The following table gives calculated density and band gap for 12 crystals of space group P4/nmm that contain oxygen. The calculations used PBEsol as implemented in Quantum ESPRESSO 7.5. Such calculations leave open whether each of these crystals can be synthesized. Some of them have been described only theoretically.

| crystal | density (g/cm³) | band gap (eV) |
|---|---|---|
| ZrSeO | 7.07 | 0.4 |
| TaPO5 | 5.86 | 3.9 |
| NaAgO | 5.61 | 0.0 |
| MgZnO2 | 5.29 | 2.0 |
| LiLaSO | 4.72 | 3.1 |
| SrCaO2 | 4.34 | 3.3 |
| MoO3 | 4.27 | 0.0 |
| Na2InH4ClO4 | 2.78 | 3.4 |
| NaLiO | 2.52 | 3.3 |
| Na2GaH4ClO4 | 2.51 | 4.1 |
| Na2BH4ClO4 | 2.13 | 4.6 |
| Na2AlH4ClO4 | 2.07 | 4.5 |

Along the series Na2BH4ClO4 4.6 eV, Na2AlH4ClO4 4.5 eV, Na2GaH4ClO4 4.1 eV, Na2InH4ClO4 3.4 eV, in which a single element descends one group, each step gives a lower value of the band gap. A larger band gap tends to go with a lower density, although not in every case.

Take TaPO5 and MoO3. The band gap of TaPO5 is larger, 3.9 eV against 0.0 eV, but its density, 5.86 g/cm³, is higher than that of MoO3, 4.27 g/cm³. A mean band gap of 4.1 eV applies to the 4 crystals that contain chlorine, while the rest average 2.0 eV.